The table below lists the bulk modulus, Young's modulus and formation energy of 10 crystals that contain selenium, all calculated with PBE in VASP.

| crystal | bulk modulus (GPa) | Young's modulus (GPa) | formation energy (eV/atom) |
|---|---|---|---|
| CdHg3Te2Se2 (Cmm2) | 38 | 35 | −0.2598 |
| Ge2PbSe3 (P-3m1) | 53 | 90 | −0.3102 |
| Ta2SeC (P-6m2) | 218 | 347 | −0.4104 |
| CdSe (P6_3/mmc) | 47 | 38 | −0.5159 |
| MgPb2Se3 (P-3m1) | 51 | 67 | −0.7550 |
| Rb2K2Se3S3 (Cm) | 13 | 18 | −0.7872 |
| Mg3Te2Se (P3m1) | 37 | 36 | −0.9812 |
| Mg2TeSe (P4/nmm) | 50 | 82 | −0.9947 |
| Na8SeS3 (Pm-3m) | 27 | 43 | −1.0693 |
| CaTiSeO2 (P3m1) | 100 | 103 | −2.4443 |

There is a tendency for the bulk modulus and the Young's modulus to rise together: crystals with a higher bulk modulus usually have a higher Young's modulus. One exception: CdHg3Te2Se2 has a higher bulk modulus than Na8SeS3 (38 GPa against 27 GPa), while its Young's modulus is lower (35 GPa against 43 GPa). The bulk modulus ranges from 13 GPa for Rb2K2Se3S3 up to 218 GPa for Ta2SeC.